For 11 crystals that contain lead, the band gaps were determined by calculation. The method was SCAN and the code was VASP. The crystal structures had previously been relaxed with PBEsol. The mean atomic mass requires no calculation, as it is fixed by the chemical formula.

```
crystal             mean atomic mass (u)  band gap (eV)
AuRhPb4 (I422)                       188           0.00
SrMnPb2 (P4/nmm)                     139           0.00
La8Sn5Pb (I-4)                       137           0.00
CsPbI2Br (Pmmm)                      135           2.45
PbS (rock salt)                      120           0.53
TiMnSi2Pb2 (C2/m)                     96           0.00
HfSnPb2O6 (P4/mmm)                    81           2.84
ZrHfPb2O6 (P4mm)                      78           2.53
NbSnPb2O6 (I4mm)                      72           0.00
PbZrO3 (I4/m)                         69           2.56
SrHfTiPbO6 (I-4)                      62           2.99
```

- Despite an almost identical mean atomic mass, at 137 u for La8Sn5Pb and 135 u for CsPbI2Br, the two crystals differ markedly in band gap: 0.00 eV against 2.45 eV.
- In broad terms, the band gap tends to be smaller where the mean atomic mass is higher.
- One exception is CsPbI2Br relative to NbSnPb2O6. The mean atomic mass is 135 u for CsPbI2Br and 72 u for NbSnPb2O6, but the band gap of CsPbI2Br, 2.45 eV, is larger than the 0.00 eV of NbSnPb2O6.
- Among the 3 crystals that contain hafnium, the mean band gap is 2.79 eV. The remaining crystals have a mean of 0.69 eV.